## Data set on films with (100) faces, with electron affinity and minimum direct gap

For 12 films with (100) faces, electron affinity and minimum direct gap were calculated with LDA in Quantum ESPRESSO 7.5 and are given in the table.

```json
[
  {"crystal": "TaAlO4(100)", "crystal structure": "I-4m2", "film": "7.6 Å", "electron affinity (eV)": 4.1, "minimum direct gap (eV)": 3.34},
  {"crystal": "Ga3SbAsP(100)", "crystal structure": "Imm2", "film": "8.1 Å", "electron affinity (eV)": 4.3, "minimum direct gap (eV)": 0.60},
  {"crystal": "ZrO2(100)", "crystal structure": "P4_2/nmc", "film": "7.1 Å", "electron affinity (eV)": 2.7, "minimum direct gap (eV)": 3.40},
  {"crystal": "HfTiO4(100)", "crystal structure": "P-42_1m", "film": "7.0 Å", "electron affinity (eV)": 5.2, "minimum direct gap (eV)": 2.76},
  {"crystal": "Zn3Hg3H2F10(100)", "crystal structure": "–", "film": "10 Å, H at the surface", "electron affinity (eV)": 5.7, "minimum direct gap (eV)": 1.44},
  {"crystal": "SnPb4Se5(100)", "crystal structure": "I4/mmm", "film": "8.5 Å", "electron affinity (eV)": 4.0, "minimum direct gap (eV)": 0.75},
  {"crystal": "Sc3Ga2N5(100)", "crystal structure": "C2/m", "film": "7.0 Å", "electron affinity (eV)": 4.0, "minimum direct gap (eV)": 1.00},
  {"crystal": "GaAlP2(100)", "crystal structure": "P-4m2", "film": "9.6 Å", "electron affinity (eV)": 4.8, "minimum direct gap (eV)": 1.24},
  {"crystal": "IrSbS(100)", "crystal structure": "Pmn2_1", "film": "3.8 Å", "electron affinity (eV)": 4.7, "minimum direct gap (eV)": 0.52},
  {"crystal": "SiGe4(100)", "crystal structure": "C2/m", "film": "11.4 Å, H-capped", "electron affinity (eV)": 3.8, "minimum direct gap (eV)": 1.05},
  {"crystal": "TaNbO5(100)", "crystal structure": "Pmn2_1", "film": "7.6 Å", "electron affinity (eV)": 4.4, "minimum direct gap (eV)": 2.94},
  {"crystal": "Zn5TeS4(100)", "crystal structure": "I-4m2", "film": "5.8 Å", "electron affinity (eV)": 4.0, "minimum direct gap (eV)": 1.34}
]
```

Across these crystals, the electron affinity showed no clear dependence on the minimum direct gap. With a minimum direct gap of 3.34 eV, TaAlO4(100) was close to ZrO2(100) at 3.40 eV. In electron affinity, however, the two stood apart, at 4.1 eV and 2.7 eV.